**Computed maximum shift of a host atom and maximum gap near the Fermi level of mercury vacancies**

We calculated maximum shift of a host atom and maximum gap near the Fermi level for 6 mercury vacancies. The runs used PBE in VASP 6.6.1. Results are in the table.

| crystal | crystal structure | defect | max. shift of a host atom (Å) | max. gap near the Fermi level (eV) |
|---|---|---|---|---|
| Li2HgI4 | P-42m | Hg vacancy, cell of 27 atoms | 0.770 | 1.91 |
| HgCdTe2 | P1 | Hg vacancy (2-fold site), cell of 23 atoms | 1.031 | 0.66 |
| Cd2HgTe3 | I-4m2 | Hg vacancy, cell of 29 atoms | 0.244 | 0.37 |
| ZnHgTeS | R3m | Hg vacancy, cell of 27 atoms | 0.227 | 0.31 |
| ZnHgS2 | P3m1 | Hg vacancy (site 3 of 3), cell of 35 atoms | 0.261 | 0.38 |
| Ba2ZnHgO4 | P4/mmm | Hg vacancy, +2% biaxial strain in the (001) plane, cell of 31 atoms | 0.452 | 0.98 |

The Hg vacancy in HgCdTe2 has the largest maximum shift of a host atom in the table, at 1.031 Å. The Hg vacancy in ZnHgTeS has the smallest, at 0.227 Å. Crystals with a larger maximum shift of a host atom mostly have a larger maximum gap near the Fermi level as well. The trend fails for the Hg vacancy in HgCdTe2 and the Hg vacancy in Li2HgI4. Of the two, the Hg vacancy in HgCdTe2 has the larger maximum shift of a host atom, at 1.031 Å against 0.770 Å. Yet its maximum gap near the Fermi level of 0.66 eV is smaller than the 1.91 eV of the Hg vacancy in Li2HgI4. Grouped by whether they contain zinc: mean maximum shift of a host atom is 0.313 Å for the 3 that do and 0.682 Å for those that do not.